Calculated change in volume per atom and distance to the site's neighbours of point defects in crystals that contain oxygen

The table below lists the change in volume per atom and distance to the site's neighbours of 9 point defects in crystals that contain oxygen. All values were calculated with SevenNet-l3i5 in SevenNet.

```
crystal,crystal structure,defect,change in volume (%),mean distance to neighbours (Å)
GaBO3,R-3c,4.17% N,0.152,1.44
HfO2,P2_1/c,25% Y,5.930,2.30
TaNbO5,P2_1/m,5% N,0.304,2.04
MgZnO2,P3m1,"Bi-doped, cell of 36 atoms",3.462,2.28
La2O3,P-3m1,16.7% Si,14.448,3.32
Si2GeO6,C2,25% Al,5.522,1.75
Mg3Zn2O5,I4/mmm,25% In,8.953,2.42
MgSiO3,Imm2,25% Al,3.795,1.90
SiO2,P4_2/mnm,"N-doped, cell of 24 atoms",1.616,1.74
```

Among these crystals, GaBO3 with 4.17% N had the smallest distance to the site's neighbours (1.44 Å) and La2O3 with 16.7% Si the largest (3.32 Å). In most cases, a larger distance to the site's neighbours was accompanied by a larger change in volume per atom. A comparison of TaNbO5 with 5% N and Si2GeO6 with 25% Al gave a contrary result: TaNbO5 with 5% N had a larger distance to the site's neighbours (2.04 Å, against 1.75 Å for Si2GeO6 with 25% Al), but its change in volume per atom was smaller (0.304 %, against 5.522 %). Among the crystals in the table, 3 contain silicon. Their mean distance to the site's neighbours was 1.80 Å, while that of the others was 2.30 Å.